# Crystals of space group P4_2/mnm that contain oxygen and their calculated band gaps

For 6 crystals of space group P4_2/mnm that contain oxygen we calculated the band gaps with PBE0@PBE in GPAW 26.7.0, and the table collects the results. The crystal structures were relaxed beforehand with r2SCAN, and these calculations start from those structures. The mean atomic mass is just the formula's atomic masses averaged, so it is not an output of the calculations.

```
crystal,mean atomic mass (u),band gap (eV)
SiO2,20,8.4
K2Zn6O7,39,3.3
MgSb2O6,40,3.9
ZrO2,41,6.3
SnO2,50,3.5
HfO2,70,6.6
```

Of all the crystals here, SiO2 has the largest band gap, at 8.4 eV, and K2Zn6O7 has the smallest, at 3.3 eV. The mean atomic mass and the band gap seem unrelated for these crystals, at least in any way the table makes clear.